### Comparison of crystals that contain selenium by band gaps

We calculate band gaps for 8 crystals that contain selenium with PBE+rVV10L, using VASP, and list them below. All structures were relaxed with PBE+D3(BJ) before these calculations. The mean atomic mass is not a calculated result. It follows from the formula.

```
crystal      structure  band gap (eV)  mean atomic mass (u)
WMoTe2Se2         P3m1          0.589                 115.5
Ga4Te3Se3         P2/m          0.000                  89.9
TiMo3Te4Se4       P3m1          0.000                  96.8
Mo2Se3S           P3m1          0.640                  76.8
W2SeS3            P2/m          0.794                  90.5
NbWSe2S2          Pmm2          0.000                  83.1
LuNbSe4          P-6m2          0.000                  97.3
Zr2SeS3           P3m1          0.450                  59.6
```

Crystals that contain sulfur (4 in the table) average 0.471 eV in band gap, against 0.147 eV for the others. Knowing the band gap of a crystal here says little about its mean atomic mass. Some of these crystals exist only on paper. Whether each can be made lies outside what these calculations show.